This memo covers 7 crystals that contain tungsten. For each, density, volume per atom, formation energy and density of states near the Fermi level were calculated with PBEsol, using VASP 6.6.1.

| crystal | structure | density (g/cm³) | volume per atom (Å³) | formation energy (eV/atom) | DOS within 0.2 eV of the Fermi level (states/eV per atom) |
|---|---|---|---|---|---|
| Rb2WI3Cl3 | R3m | 4.560 | 34.06 | -1.0950 | 1.14 |
| InW6Sn | Pm-3 | 16.835 | 16.48 | 0.3478 | 0.53 |
| Ir2RuW | Pmm2 | 19.565 | 14.20 | -0.2651 | 0.59 |
| TiNiCuW | P4mm | 11.084 | 13.26 | 0.0079 | 0.73 |
| NaW2O6 | Fm-3m | 7.122 | 12.61 | -2.2513 | 0.15 |
| AlWN2 | P-3m1 | 10.796 | 9.18 | -0.7816 | 0.23 |
| LiWO2 | R-3m | 10.350 | 8.94 | -1.8587 | 0.21 |

The trend is positive. Crystals whose density is higher usually show a higher formation energy. Ir2RuW and InW6Sn go against this. Ir2RuW has the higher density (19.565 g/cm³ against 16.835 g/cm³), yet its formation energy is lower: -0.2651 eV/atom against 0.3478 eV/atom. Ir2RuW has the highest density in the table, at 19.565 g/cm³. Rb2WI3Cl3 has the lowest, at 4.560 g/cm³.